# Calculated minimum optical phonon frequency, maximum zone-centre phonon frequency without LO shift and mean nearest-neighbour distance of crystals of four elements

The minimum optical phonon frequency, maximum zone-centre phonon frequency without LO shift and mean nearest-neighbour distance of 11 crystals of four elements were obtained from MACE-MPA-0 calculations performed with MACE and are collected in the table.

\begin{tabular}{lrrrr}
\hline
crystal & structure & min. optical phonon at Γ (cm⁻¹) & max. phonon at Γ, no LO shift (cm⁻¹) & mean nearest-neighbour distance (Å) \\
\hline
Li2Ta3MnO8 & R3m & 73.76 & 705.08 & 2.032 \\
La2LuAlO6 & P-6m2 & -173.35 & 817.45 & 2.106 \\
HfTiSnN3 & P3m1 & -56.08 & 553.39 & 2.232 \\
YGaInN3 & C2/m & -229.87 & 612.56 & 2.188 \\
Cd8TeSe3S4 & P3m1 & 16.63 & 264.35 & 2.628 \\
BaCaHf2O6 & Imm2 & -58.29 & 763.63 & 2.180 \\
Mg3Zn2CdSe6 & P3m1 & 25.59 & 308.88 & 2.555 \\
LaScAl2O6 & P4/mmm & -257.74 & 851.74 & 1.999 \\
CoPtSiGe & P2\_1 & 73.80 & 363.29 & 2.356 \\
Yb2TiSnO6 & P4/mmm & -166.03 & 793.68 & 2.091 \\
LaNiBP & P4/nmm & 65.42 & 542.02 & 2.252 \\
\hline
\end{tabular}

Among the crystals listed, the mean nearest-neighbour distance is largest for Cd8TeSe3S4, at 2.628 Å, and smallest for LaScAl2O6, at 1.999 Å. A larger mean nearest-neighbour distance is, in most cases, accompanied by a lower maximum zone-centre phonon frequency without LO shift. La2LuAlO6 goes against this: its mean nearest-neighbour distance is larger than that of Li2Ta3MnO8 (2.106 Å against 2.032 Å), yet its maximum zone-centre phonon frequency without LO shift is higher (817.45 cm⁻¹ against 705.08 cm⁻¹).

Any negative frequency in the table is to be read as an imaginary frequency. It is taken to show that the structure, in this form, is not stable.